We calculate the maximum zone-centre phonon frequency without LO shift and lattice parameter a of 6 crystals of space group P6_3/mmc that contain selenium with rVV10 in the unnamed code and collect the values in the table below.

```
crystal  max. phonon at Γ, no LO shift (cm⁻¹)   a (Å)
ZrSe2                                   247.7  3.7362
MoSe2                                   330.6  3.3561
VSe2                                    319.1  3.3777
HfSe2                                   220.0  3.7042
InSe                                    211.3  4.1147
TiSe2                                   291.3  3.5326
```

A higher maximum zone-centre phonon frequency without LO shift tends to go with a smaller lattice parameter a. ZrSe2 and HfSe2 go against this tendency: ZrSe2 has the higher maximum zone-centre phonon frequency without LO shift (247.7 cm⁻¹ against 220.0 cm⁻¹), yet its lattice parameter a is larger (3.7362 Å against 3.7042 Å).